For 6 crystals of space group I4/mmm that contain aluminium, I computed the formation energy and volume per atom with VASP at the PBE level, and the results are collected in the following table.

```
crystal   formation energy (eV/atom)  volume per atom (Å³)
ZrMn4Al8                       -0.36                  14.2
HfMn4Al8                       -0.34                  14.1
PrCr4Al8                       -0.19                  15.9
TiMn4Al8                       -0.29                  14.0
Li3Al                          -0.09                  16.9
CaMn4Al8                       -0.27                  15.3
```

Crystals with a larger volume per atom mostly have a higher formation energy as well. The tendency does not hold for ZrMn4Al8 and TiMn4Al8. The volume per atom is 14.2 Å³ for ZrMn4Al8 and 14.0 Å³ for TiMn4Al8, so it is larger for ZrMn4Al8, whereas the formation energy of ZrMn4Al8 (-0.36 eV/atom) is lower than that of TiMn4Al8 (-0.29 eV/atom). Of the crystals in the table, Li3Al has the largest volume per atom (16.9 Å³) and TiMn4Al8 the smallest (14.0 Å³).